## Crystals of space group P4/mmm: density of states near the Fermi level, extinction coefficient at 589 nm and reflectance at 589 nm

This page collects calculated density of states near the Fermi level, extinction coefficient at 589 nm and reflectance at 589 nm for 8 crystals of space group P4/mmm. The calculations used r2SCAN as implemented in VASP.

| crystal | DOS within 0.2 eV of the Fermi level (states/eV per atom) | extinction coefficient at 589 nm | reflectance at 589 nm (%) |
|---|---|---|---|
| TaNbRh6 | 0.5 | 4.32 | 63 |
| Mn4In5Ni | 0.6 | 3.20 | 56 |
| Mn4Ga5Ni | 0.5 | 2.80 | 50 |
| Mn4Al5Co | 0.5 | 2.74 | 49 |
| Mn4Al5Ni | 0.5 | 2.72 | 49 |
| FeSi2 | 0.3 | 2.16 | 46 |
| TaRuPb2O6 | 0.2 | 0.22 | 25 |
| TaFePb2O6 | 0.1 | 0.05 | 23 |

Across the table the reflectance at 589 nm ranges from 23 % for TaFePb2O6 to 63 % for TaNbRh6. Crystals with a higher extinction coefficient at 589 nm mostly have a higher reflectance at 589 nm as well.

Among the 3 crystals that contain tantalum, the reflectance at 589 nm averages 37 %. The other crystals average 50 %. The series Mn4Al5Ni 49 %, Mn4Ga5Ni 50 %, Mn4In5Ni 56 % shows the reflectance at 589 nm increasing with each heavier element of the group.